**Films with (110) faces and their surface energy and work function**

Below you'll find 8 films with (110) faces with their surface energy and work function. These are calculated values. The method was PBEsol, run in SIESTA.

| crystal | crystal structure | film | surface energy (J/m²) | work function (eV) |
|---|---|---|---|---|
| MoSiGe(110) | C2/m | 9.0 Å | 2.18 | 4.8 |
| MnPtAs(110) | half-Heusler | 10.5 Å | 1.38 | 4.5 |
| ZnRu2Ge(110) | P4/mmm | 4.2 Å | 2.11 | 4.5 |
| InRh(110) | CsCl type | 6.8 Å | 1.40 | 4.5 |
| TaC(110) | rock salt | 7.9 Å | 3.77 | 3.9 |
| LiLu2Pt(110) | Heusler | 9.6 Å | 1.34 | 2.9 |
| ZrCrN2(110) | P4/mmm | 6.6 Å | 1.44 | 2.8 |
| ZrTaCN(110) | P4/mmm | 6.7 Å | 1.84 | 2.8 |

Work function and surface energy don't seem to be related here in any clear way. The surface energy ranges from 1.34 J/m² for LiLu2Pt(110) to 3.77 J/m² for TaC(110).